**Net spin moment per atom, density of states near the Fermi level and work function of sheets that contain vanadium**

Calculations with PBEsol in Quantum ESPRESSO supplied the net spin moment per atom, density of states near the Fermi level and work function shown for the 9 sheets that contain vanadium in this table.

| crystal | net moment per atom (μB) | DOS within 0.2 eV of the Fermi level (states/eV per atom) | work function (eV) |
|---|---|---|---|
| VCl3 | 0.50 | 0.97 | 5.681 |
| VF3 | 0.50 | 0.87 | 5.668 |
| V2GeO2 | 0.38 | 0.86 | 5.359 |
| VSbSe4 | 0.04 | 0.51 | 5.252 |
| VPS4 | 0.32 | 0.53 | 5.187 |
| V3Se4S2 | 0.13 | 0.61 | 5.125 |
| NbVTe4 | 0.29 | 0.56 | 5.044 |
| V3Se4 | 0.92 | 0.98 | 4.995 |
| VWTe4 | 0.09 | 0.59 | 4.864 |

On the whole, the density of states near the Fermi level follows the net spin moment per atom. Where the net spin moment per atom is larger, the density of states near the Fermi level is usually higher too. Not every pair follows it, however. For VPS4 the net spin moment per atom is 0.32 μB and for V3Se4S2 it is 0.13 μB, so VPS4 has the larger net spin moment per atom, but its density of states near the Fermi level of 0.53 states/eV per atom is lower than the 0.61 states/eV per atom found for V3Se4S2. No crystal here exceeds V3Se4 in density of states near the Fermi level, and none falls below VSbSe4, whose value of 0.51 states/eV per atom compares with 0.98 states/eV per atom for V3Se4.